# Table of Poisson's ratio, elastic constant C33 and maximum zone-centre phonon frequency without LO shift for crystals that contain aluminium

For 17 crystals that contain aluminium, the table gives Poisson's ratio, elastic constant C33 and maximum zone-centre phonon frequency without LO shift as calculated with PET-MAD-S 1.6 in UPET 0.3.1.

| crystal | Poisson's ratio | C33 (GPa) | max. phonon at Γ, no LO shift (cm⁻¹) |
|---|---|---|---|
| Al2GaBN4 (I-42m) | 0.225 | 347.6 | 797.17 |
| AlB6P7 (R3m) | 0.189 | 370.2 | 791.02 |
| Al3B2AsP4 (R3m) | 0.225 | 242.1 | 706.87 |
| YAl2InN4 (I-4) | 0.321 | 166.9 | 703.29 |
| AlInB2As4 (R3m) | 0.262 | 208.4 | 654.51 |
| AlRuWC (P-6m2) | 0.313 | 487.3 | 654.41 |
| YAlIn2N4 (I-42m) | 0.339 | 151.7 | 652.77 |
| Hf6AlSiC4 (P-6m2) | 0.208 | 254.8 | 610.99 |
| AlIn2As2N (I-4m2) | 0.300 | 110.2 | 438.71 |
| AlIn4As2P3 (R3m) | 0.296 | 124.5 | 432.69 |
| AlGa3Sb2P2 (P3m1) | 0.256 | 140.1 | 427.09 |
| Al4CuW (I4/mmm) | 0.277 | 255.0 | 378.18 |
| TiAl2W (P4/mmm) | 0.298 | 205.4 | 330.05 |
| Al3Ga2InSb6 (P31m) | 0.268 | 102.1 | 314.11 |
| AlGaIn2Sb4 (R3m) | 0.282 | 87.0 | 310.07 |
| ZrAl (P4/mmm) | 0.279 | 173.1 | 293.77 |
| AlIn2SbP2 (P-3m1) | 0.340 | 90.9 | 272.11 |

The elastic constant C33 mostly rises with the maximum zone-centre phonon frequency without LO shift: a higher maximum zone-centre phonon frequency without LO shift tends to mean a higher elastic constant C33. YAl2InN4 and Al4CuW run against this: YAl2InN4 has the higher maximum zone-centre phonon frequency without LO shift (703.29 cm⁻¹ against 378.18 cm⁻¹), yet its elastic constant C33 is lower (166.9 GPa against 255.0 GPa).